# A computational survey of surface energy and minimum direct gap in films with (11-20) faces that contain oxygen

Using ABINIT 10.8.3 at the PBEsol level, I obtained the surface energy and minimum direct gap for 10 films with (11-20) faces that contain oxygen, as tabulated below.

| crystal | crystal structure | film | surface energy (J/m²) | minimum direct gap (eV) |
|---|---|---|---|---|
| Al2O3(11-20) | R-3 | 9.6 Å | 1.926 | 3.697 |
| LiAlO2(11-20) | R-3m | 7.0 Å | 2.263 | 3.266 |
| LiNbO3(11-20) | R3c | 7.7 Å | 1.222 | 2.906 |
| LuYO3(11-20) | P3m1 | 7.2 Å | 1.546 | 2.817 |
| AlGaO3(11-20) | R3c | 7.3 Å | 1.809 | 2.255 |
| TaAgO3(11-20) | R-3c | 10.9 Å | 0.915 | 1.952 |
| InGaZnO4(11-20) | R3m | 6.6 Å | 1.097 | 1.692 |
| ZnHgO2(11-20) | P3m1 | 5.0 Å | 0.471 | 1.609 |
| Sc2TeSeO(11-20) | R3m | 3.7 Å | 0.542 | 1.418 |
| Li2NbBiO6(11-20) | R-3 | 10.4 Å | 1.015 | 0.965 |

In general, the surface energy is higher where the minimum direct gap is larger, although the trend is not strict. Compare LiNbO3(11-20) and AlGaO3(11-20). The minimum direct gap of LiNbO3(11-20) is larger (2.906 eV against 2.255 eV), but its surface energy is lower (1.222 J/m² against 1.809 J/m²), contrary to the tendency.

ZnHgO2(11-20) is a further exception: its minimum direct gap is larger than that of Li2NbBiO6(11-20) (1.609 eV against 0.965 eV), yet its surface energy is lower than that of Li2NbBiO6(11-20) (0.471 J/m² against 1.015 J/m²). At the upper end of the minimum direct gap values lies Al2O3(11-20) with 3.697 eV. At the lower end lies Li2NbBiO6(11-20) with 0.965 eV. The 3 crystals that contain aluminium have a mean minimum direct gap of 3.073 eV, against 1.908 eV for the rest.